## Poisson's ratio, mean nearest-neighbour distance and Debye temperature: results for crystals of space group Amm2

Here are the calculated Poisson's ratio, mean nearest-neighbour distance and Debye temperature of 10 crystals of space group Amm2. Method: MACE-MPA-0, run in MACE.

```
crystal	Poisson's ratio	mean nearest-neighbour distance (Å)	elastic Debye temperature (K)
SrLaSn8	0.317	3.1905	176.28
Mg4TeS3	0.364	2.5224	267.12
Al3GaSb2As2	0.291	2.5458	287.08
Al4SbAs3	0.312	2.4954	323.37
Ni2PdPtRu2Si3	0.338	2.3346	384.65
MnFeS2O8	0.298	1.5900	419.58
Ba2TiRuO6	0.296	2.1398	438.05
ScZr2Ru3P3	0.321	2.5473	464.40
KTi2AlO6	0.304	1.8816	477.39
Ti2Mo2Si5Ge3	0.195	2.6249	593.97
```

We see no clear link between the mean nearest-neighbour distance and the Debye temperature here. SrLaSn8 has the largest mean nearest-neighbour distance, at 3.1905 Å. MnFeS2O8 has the smallest mean nearest-neighbour distance, at 1.5900 Å.